Density, formation energy, density of states near the Fermi level and volume per atom of crystals that contain tantalum

Calculations with optB88-vdW in VASP 6.6.1 provide the density, formation energy, density of states near the Fermi level and volume per atom of 7 crystals that contain tantalum, which are given in the table below.

```
crystal             density (g/cm³)  formation energy (eV/atom)  DOS within 0.2 eV of the Fermi level (states/eV per atom)  volume per atom (Å³)
Ta3Rh (Cu3Au type)             15.6                       -0.06                                                      1.182                 17.24
Ta3Ir (Pm-3n)                  17.7                       -0.48                                                      0.442                 17.23
TaW2Mo (P4mm)                  16.2                       -0.11                                                      0.439                 16.48
TaRu3 (P6_3/mmc)               13.6                       -0.18                                                      1.279                 14.80
TaN (zinc blende)              12.0                       -0.85                                                      0.639                 13.49
Hf2Ta3C5 (R-3m)                13.6                       -0.87                                                      0.261                 11.73
Hf3TaN4 (P4/mmm)               14.0                       -1.73                                                      0.312                 11.43
```

On the whole, the crystals with the higher formation energy are also those with the larger volume per atom. TaW2Mo and Ta3Ir form an exception: with formation energy values of -0.11 eV/atom and -0.48 eV/atom, the volume per atom of TaW2Mo (16.48 Å³) is smaller than that of Ta3Ir (17.23 Å³). The formation energy is highest for Ta3Rh, at -0.06 eV/atom, and lowest for Hf3TaN4, at -1.73 eV/atom.